This table covers 10 films that contain lead. Its columns give the electron affinity and minimum direct gap. The numbers come from LDA calculations run in GPAW 26.7.0. Before these calculations, the structures were relaxed. The method used for that step was r2SCAN.

\begin{tabular}{lrrrr}
\hline
crystal & crystal structure & film & electron affinity (eV) & minimum direct gap (eV) \\
\hline
PbF2(001) & Pnma & 7.6 Å & 2.24 & 4.5 \\
PbSO3(010) & P2\_1/m & 10.8 Å & 3.20 & 2.9 \\
MgPbS2(010) & Pmmn & 17.1 Å & 3.49 & 1.7 \\
PbSe(001) & rock salt & 12.5 Å & 3.67 & 1.0 \\
PbS(110) & rock salt & 12.5 Å & 3.79 & 1.0 \\
MgPbTeSe(11-20) & R3m & 8.5 Å & 3.80 & 1.7 \\
PbCl2(010) & Pnma & 9.0 Å & 3.95 & 3.4 \\
SnPbTeS(100) & Pmmn & 8.7 Å & 4.02 & 0.5 \\
Pb3TeSe2(001) & Immm & 13.2 Å & 4.08 & 0.9 \\
PbTe(110) & rock salt & 13.7 Å & 4.25 & 0.8 \\
\hline
\end{tabular}

Which crystal has the largest minimum direct gap? The answer is PbF2(001), with 4.5 eV. The smallest minimum direct gap is found for SnPbTeS(100), with 0.5 eV. A pattern appears when we sort by minimum direct gap. As the minimum direct gap becomes larger, the electron affinity mostly becomes smaller. Some crystals may break the pattern. Not every crystal follows this trend. Compare PbCl2(010) with PbSe(001). PbCl2(010) has the larger minimum direct gap of the two, 3.4 eV against 1.0 eV. Yet its electron affinity is larger, 3.95 eV against 3.67 eV. Let us compare averages. The 4 crystals that contain tellurium have a mean minimum direct gap of 1.0 eV. The rest have a mean minimum direct gap of 2.4 eV.